### Crystals that contain titanium: elastic constant C44 and transverse speed of sound

Set out below are the elastic constant C44 and transverse speed of sound of 11 crystals that contain titanium. Every value was calculated with MACE, using MACE-MPA-0.

| crystal | C44 (GPa) | transverse speed of sound (km/s) |
|---|---|---|
| TiVB2 (P4/mmm) | 97.39 | 5.53 |
| TiVCN (P3m1) | 115.34 | 5.10 |
| SrTiAl2O6 (P4/mmm) | 89.59 | 4.72 |
| HfTiCN (P4mm) | 155.11 | 4.31 |
| ZrHfTi2N4 (P4/mmm) | 104.00 | 4.04 |
| Ti5SnN8 (R-3m) | 63.11 | 3.98 |
| Ti4NiRu5 (P4/mmm) | 88.03 | 3.23 |
| TiWC (P3m1) | 85.83 | 3.19 |
| TiAlNi2 (Heusler) | 92.39 | 2.95 |
| BaTiS3 (cubic perovskite) | 31.83 | 2.83 |
| KTiPI (R3m) | 13.66 | 2.19 |

There is a general tendency for the elastic constant C44 to be higher in those crystals whose transverse speed of sound is higher. The tendency does not hold for TiVB2 and HfTiCN. Although the transverse speed of sound of TiVB2 is higher (5.53 km/s as against 4.31 km/s), its elastic constant C44 of 97.39 GPa is lower than the 155.11 GPa of HfTiCN. The tendency is also broken by Ti5SnN8 and TiAlNi2. Of the two, Ti5SnN8 has the higher transverse speed of sound, 3.98 km/s as against 2.95 km/s, while its elastic constant C44 (63.11 GPa) is nonetheless lower than that of TiAlNi2 (92.39 GPa). No crystal in the table exceeds TiVB2 in transverse speed of sound (5.53 km/s), and none falls below KTiPI (2.19 km/s).